For 8 crystals of space group P4/mmm that contain bromine, the mean nearest-neighbour distance and formation energy were calculated with PBE+D3 in CP2K 2026.2 and collected in the table below.

| crystal | mean nearest-neighbour distance (Å) | formation energy (eV/atom) |
|---|---|---|
| Cs2IBr | 3.914 | -1.98 |
| Cs2BaPbBr6 | 3.263 | -1.92 |
| Rb2IBr | 3.744 | -1.92 |
| K2IBr | 3.612 | -1.87 |
| K4HBr3 | 3.076 | -1.53 |
| Cs2GeSnBr6 | 3.052 | -1.44 |
| LiAgBrCl | 2.759 | -1.16 |
| MgCuPBr | 2.605 | -0.27 |

Of all entries, MgCuPBr had the highest formation energy, at -0.27 eV/atom, and Cs2IBr the lowest, at -1.98 eV/atom. Where the formation energy was higher, the mean nearest-neighbour distance was mostly smaller.

K2IBr and Cs2BaPbBr6 did not fit this. The formation energy of K2IBr was higher (-1.87 eV/atom against -1.92 eV/atom), but its mean nearest-neighbour distance, 3.612 Å, was larger than the 3.263 Å of Cs2BaPbBr6. The 3 crystals that contain iodine had a mean formation energy of -1.92 eV/atom, the others one of -1.26 eV/atom. For the series K2IBr -1.87 eV/atom, Rb2IBr -1.92 eV/atom, Cs2IBr -1.98 eV/atom, where one element was replaced by the next heavier one in its group each time, the formation energy fell throughout.